Calculated distance to the site's neighbours, maximum gap near the Fermi level and change in volume per atom of point defects in crystals that contain hafnium

The following table gives calculated values for the distance to the site's neighbours, maximum gap near the Fermi level and change in volume per atom of 11 point defects in crystals that contain hafnium. The calculations were carried out in VASP with PBE.

```
crystal    crystal structure                      defect  mean distance to neighbours (Å)  max. gap near the Fermi level (eV)  change in volume (%)
HfSi2SnO8              I-4m2  Ti-doped, cell of 48 atoms                            2.146                                2.68                 -1.17
HfC              zinc blende  Ga-doped, cell of 32 atoms                            2.142                                0.26                 -1.12
ZrHfO4                  Cmmm                    12.5% Ga                            2.055                                3.48                 -0.90
Zr3HfO8                I-42m  Nb-doped, cell of 24 atoms                            2.006                                3.18                  0.18
Ba2HfTiO6              Fm-3m  Zr-doped, cell of 40 atoms                            2.114                                2.38                  0.30
Hf3N4                  I-43d   C-doped, cell of 28 atoms                            2.416                                0.84                  0.43
HfTiO4                 I-4m2   F-doped, cell of 30 atoms                            2.219                                2.72                  0.92
HfSnPb2O6               Amm2                     8.33% N                            2.159                                1.33                  1.14
Hf2GeO6                 C222                     16.7% N                            2.028                                2.93                  2.53
HfSnO4                  Cmmm  Bi-doped, cell of 24 atoms                            2.231                                1.23                  2.93
ZrHfSi2O8              I-4m2  Bi-doped, cell of 36 atoms                            2.090                                2.68                  4.09
```

- Of the crystals in the table, ZrHfO4 with 12.5% Ga has the largest maximum gap near the Fermi level, 3.48 eV, and Ga-doped HfC has the smallest, 0.26 eV.
- The table suggests an inverse connection between maximum gap near the Fermi level and distance to the site's neighbours. Crystals with a larger maximum gap near the Fermi level usually show a smaller distance to the site's neighbours.
- The trend does not hold for F-doped HfTiO4 and Ga-doped HfC. Although the maximum gap near the Fermi level of F-doped HfTiO4 is larger (2.72 eV compared with 0.26 eV), its distance to the site's neighbours of 2.219 Å is larger than the 2.142 Å of Ga-doped HfC.